Point defects in crystals that contain hydrogen: distance to the site's neighbours and maximum gap near the Fermi level

Values of distance to the site's neighbours and maximum gap near the Fermi level were computed with r2SCAN in VASP for 10 point defects in crystals that contain hydrogen. They are listed below.

```
crystal    crystal structure                      defect  mean distance to neighbours (Å)  max. gap near the Fermi level (eV)
NaHO                       –                25% P, sheet                            1.409                                 1.8
MgH2                  rutile  Cu-doped, cell of 48 atoms                            1.774                                 2.1
SrCaOsH6               F-43m  Re-doped, cell of 36 atoms                            1.775                                 2.1
Na2LiAlH6              Fm-3m  Zn-doped, cell of 40 atoms                            1.888                                 2.3
RbLi2H3                P-3m1  Mg-doped, cell of 24 atoms                            2.061                                 3.0
CaH2                    Pnma   Y-doped, cell of 24 atoms                            2.287                                 3.3
RbNaH2                P4/mmm   K-doped, cell of 32 atoms                            2.691                                 2.6
KMgH3       cubic perovskite  Rb-doped, cell of 40 atoms                            2.855                                 3.1
RbH                rock salt   K-doped, cell of 54 atoms                            2.924                                 3.3
CsHSO4                P2_1/c  Rb-doped, cell of 28 atoms                            3.238                                 6.4
```

A larger distance to the site's neighbours usually goes together with a larger maximum gap near the Fermi level in this table. The trend is broken by Rb-doped KMgH3 and Y-doped CaH2. With 2.855 Å, Rb-doped KMgH3 has a larger distance to the site's neighbours than Y-doped CaH2 with 2.287 Å, but the maximum gap near the Fermi level of Rb-doped KMgH3 (3.1 eV) is smaller than that of Y-doped CaH2 (3.3 eV). Of all crystals in the table, Rb-doped CsHSO4 has the largest maximum gap near the Fermi level, at 6.4 eV. NaHO with 25% P has the smallest, at 1.8 eV.